## Computed values of density of states near the Fermi level and defect formation energy for point defects in crystals that contain nitrogen

Listed here are the density of states near the Fermi level and defect formation energy of 11 point defects in crystals that contain nitrogen, each value calculated with PBE in Quantum ESPRESSO.

```
crystal    crystal structure                                      defect  DOS within 0.4 eV of the Fermi level (states/eV per atom)  defect formation energy (eV)
ZrTiN2                  R-3m  N vacancy (next to 6 Ti), cell of 31 atoms                                                      0.386                          2.45
W4MoN5                 P-6m2                Mo vacancy, cell of 39 atoms                                                      0.476                         -1.42
HfWN2                    P-6  Hf vacancy (3-fold site), cell of 35 atoms                                                      0.243                          4.79
Nb4C3N                  Fmm2   C vacancy (site 2 of 2), cell of 23 atoms                                                      0.598                          0.94
TaNbN2                  P31m  Nb vacancy (6-fold site), cell of 35 atoms                                                      0.213                          3.84
Ti4Al2CN               P-3m1           C-on-N antisite, cell of 32 atoms                                                      0.427                          1.58
Zr3HfN4               I4/mmm            C interstitial, cell of 33 atoms                                                      0.299                          4.23
WMoN2                   Pmm2                 W vacancy, cell of 31 atoms                                                      0.461                         -2.18
Zr4HfN5                 R-3m  Zr vacancy (site 1 of 2), cell of 29 atoms                                                      0.276                          3.00
HfTaN2                 P-6m2                 N vacancy, cell of 35 atoms                                                      0.365                          2.87
Hf2TaNbN4               P3m1                Nb vacancy, cell of 31 atoms                                                      0.309                          2.13
```

The density of states near the Fermi level of the C vacancy in Nb4C3N, 0.598 states/eV per atom, is the highest in the table, and that of the Nb vacancy in TaNbN2, 0.213 states/eV per atom, is the lowest. Crystals with a higher density of states near the Fermi level mostly have a lower defect formation energy. One deviation concerns the C vacancy in Nb4C3N and the W vacancy in WMoN2: with 0.598 states/eV per atom against 0.461 states/eV per atom, the C vacancy in Nb4C3N has the higher density of states near the Fermi level, yet its defect formation energy, 0.94 eV, is higher than the -2.18 eV of the W vacancy in WMoN2. For the crystals that contain hafnium, 5 in all, the density of states near the Fermi level averages 0.298 states/eV per atom, while the others average 0.427 states/eV per atom.

I consider only neutral defects, with energies given for atoms exchanged with the pure elements.